Calculated minimum direct gaps for 9 crystals that contain fluorine are given in the table. The calculations used PBE0@PBE as implemented in GPAW. Structural relaxation was carried out separately, with PBEsol, prior to these calculations. Note that the mean atomic mass column comes from the chemical formula, not from the calculations.

| crystal | minimum direct gap (eV) | mean atomic mass (u) |
|---|---|---|
| LiBrF6 (R-3) | 5.802 | 25.1 |
| LiNbF6 (R-3) | 8.876 | 26.7 |
| NaBrF6 (R-3) | 5.691 | 27.1 |
| KBrF6 (R-3) | 5.989 | 29.1 |
| RbBrF6 (R-3) | 6.116 | 34.9 |
| CsBrF6 (R-3) | 6.098 | 40.9 |
| CdSnF6 (R-3) | 6.906 | 43.1 |
| LiSbBr2F2 (Pmn2_1) | 4.671 | 54.4 |
| Cs2SnF6 (Fm-3m) | 8.891 | 55.4 |

The largest minimum direct gap in the table belongs to Cs2SnF6 (8.891 eV), and the smallest to LiSbBr2F2 (4.671 eV). In this set of crystals, the minimum direct gap and the mean atomic mass do not appear to be related in any clear way. Although the minimum direct gap is almost identical for LiNbF6 (8.876 eV) and Cs2SnF6 (8.891 eV), the mean atomic mass differs markedly: 26.7 u against 55.4 u.